### Crystals that contain sulfur compared by band gaps

For 9 crystals that contain sulfur, we calculated the band gaps with N12-SX in VASP 6.6.1, and the results are listed in the table. Keep in mind that the structures were not relaxed with the same method: the relaxation was done with r2SCAN+D3(BJ). The mean atomic mass follows from the formula of each crystal and was not calculated.

| crystal | structure | mean atomic mass (u) | band gap (eV) |
|---|---|---|---|
| SiS2 | CdI2 type | 31 | 2.38 |
| HfS2 | R-3m | 81 | 1.84 |
| HfS2 | Fd-3m | 81 | 1.44 |
| HfS2 | Pa-3 | 81 | 1.36 |
| PtS2 | CdI2 type | 86 | 1.51 |
| HfS2 | CdI2 type | 81 | 1.92 |
| Pt2SeS3 | P-3m1 | 94 | 1.19 |
| SnS2 | R-3m | 61 | 2.32 |
| PtSeS | P3m1 | 102 | 0.80 |

The largest band gap in the table belongs to SiS2, at 2.38 eV, and the smallest to PtSeS, at 0.80 eV. As a rule, the crystals with a higher mean atomic mass have a smaller band gap, though the rule is not strict.

The tendency does not hold everywhere. Take PtS2 and HfS2 (Pa-3): PtS2 has the higher mean atomic mass, 86 u against 81 u, but its band gap of 1.51 eV is larger than the 1.36 eV of HfS2 (Pa-3). It helps to group the crystals. Those that contain platinum, 3 in all, have a mean band gap of 1.17 eV, while the others come to 1.88 eV.